## Results for films with (100) faces that contain phosphorus: minimum direct gap and electron affinity

Calculated minimum direct gap and electron affinity are given for 12 films with (100) faces that contain phosphorus. The calculations used HSE06 and were run in VASP. The input structures were relaxed with PBEsol prior to this work.

| crystal | crystal structure | film | minimum direct gap (eV) | electron affinity (eV) |
|---|---|---|---|---|
| Al6SbAsP4(100) | – | 8 Å, Sb at the surface | 2.3 | 4.1 |
| In2CuPS2(100) | I-4m2 | 4.0 Å | 1.9 | 3.8 |
| In3As2P(100) | Imm2 | 6.4 Å | 1.5 | 4.3 |
| In3SbAsP(100) | Imm2 | 10.9 Å | 1.2 | 3.8 |
| Al3AsP2(100) | Imm2 | 5.9 Å | 1.2 | 5.0 |
| Al3Sb2P(100) | Cmc2_1 | 12.5 Å | 1.9 | 3.7 |
| ThHfAg2P2O2(100) | – | 8 Å, Hf at the surface | 0.9 | 3.5 |
| Ga5Sb3AsP(100) | – | 8 Å, P at the surface | 1.4 | 3.7 |
| GaIn4As4P(100) | I-4m2 | 8.4 Å | 1.6 | 3.7 |
| La2Zn2SbPO2(100) | – | 8 Å, P at the surface | 1.4 | 1.7 |
| Al2InAsP2(100) | Imm2 | 8.0 Å | 2.3 | 3.9 |
| In3SbP2(100) | I-4m2 | 10.8 Å | 1.3 | 3.8 |

The largest electron affinity in the table belongs to Al3AsP2(100) (5.0 eV), the smallest to La2Zn2SbPO2(100) (1.7 eV). Within this set, the electron affinity does not follow the minimum direct gap in any evident way. The 7 crystals that contain arsenic have a mean electron affinity of 4.1 eV. For the others the mean is 3.3 eV.